The following table reports calculated mean nearest-neighbour distance, elastic constant C11 and bulk modulus for 11 crystals that contain barium, obtained with MACE-MPA-0 in MACE 0.3.16. The column for the mean atomic mass contains values derived from the chemical formulae, not from the calculations.

```
crystal,structure,mean nearest-neighbour distance (Å),mean atomic mass (u),C11 (GPa),bulk modulus (GPa)
Ba3Te2Se,P-6m2,3.46,124,51,30.3
BaTiNi2Sb2,R3m,2.60,91,122,66.2
BaCd3S4,Pm-3m,2.91,75,94,53.9
BaSrHfTaO6,F-43m,2.22,68,290,154.8
Ba2TlRuO6,Fm-3m,2.22,68,178,109.7
BaSr2Ta3O9,P4/mmm,2.20,67,331,175.2
BaBe2As2,I4/mmm,2.57,61,135,70.7
Ba2YNbO6,Fm-3m,2.25,55,245,132.6
BaHfGa2O6,P4/mmm,2.08,55,256,164.5
BaAl2PbO6,P4/mmm,2.09,49,169,129.9
BaLi5,P6/mmm,3.15,29,20,11.6
```

The elastic constant C11 ranges from 20 GPa for BaLi5 to 331 GPa for BaSr2Ta3O9. For the majority of entries, a crystal whose bulk modulus is higher than that of another also has a higher elastic constant C11.

This trend is not without exceptions. BaHfGa2O6 has a higher bulk modulus than BaSrHfTaO6 (164.5 GPa against 154.8 GPa), yet its elastic constant C11 is lower (256 GPa against 290 GPa). For the 6 crystals that contain oxygen, we obtain a mean elastic constant C11 of 245 GPa, while the rest average 84 GPa.